Crystals that contain oxygen compared by transverse speed of sound and elastic constant C33

This entry collects the transverse speed of sound and elastic constant C33 of 19 crystals that contain oxygen. All values come from SevenNet-l3i5 calculations run in SevenNet.

```
crystal             transverse speed of sound (km/s)  C33 (GPa)
Mg2Pt3O8 (R-3m)                                 1.98      194.5
Sc3TiO6 (P-62m)                                 3.29      292.9
BaPt4O8 (R-3m)                                  2.01       72.8
MgCdO2 (P4/nmm)                                 3.10      199.1
Mg2ZrTiO6 (P4/mmm)                              4.28      318.0
GaIn3O6 (R-3)                                   2.97      154.2
ZrTiGe2O6 (P4/mmm)                              3.54      297.1
LaAl2BiO6 (P4/mmm)                              3.84      323.5
LaYAl2O6 (P-3m1)                                3.32      258.4
InCu3O2 (R-3m)                                  1.35       66.8
Ce2CuO4 (I4/mmm)                                2.42      200.0
LuAl2GaO6 (R3)                                  3.66      285.4
Ba2NbBiO6 (P4/mmm)                              2.86      196.9
TiMn2SnO6 (R3)                                  3.04      206.5
AlGa3Cu4O8 (P-3m1)                              3.18      485.0
La3TiO6 (P-62m)                                 1.93      165.2
GdGa3O6 (R3)                                    2.92      212.9
RbLaRu2O6 (P4/mmm)                              3.07      249.1
BaTaAsO2 (P4/mmm)                               2.90      247.4
```

- There is a broad tendency for the elastic constant C33 to follow the transverse speed of sound, so that a higher transverse speed of sound mostly comes with a higher elastic constant C33.
- Compare MgCdO2 with BaTaAsO2. The former has the higher transverse speed of sound, 3.10 km/s against 2.90 km/s, but its elastic constant C33 is lower, 199.1 GPa against 247.4 GPa.
- Separating out the 4 crystals that contain aluminium gives a mean elastic constant C33 of 338.1 GPa for that group and 204.9 GPa for the remainder.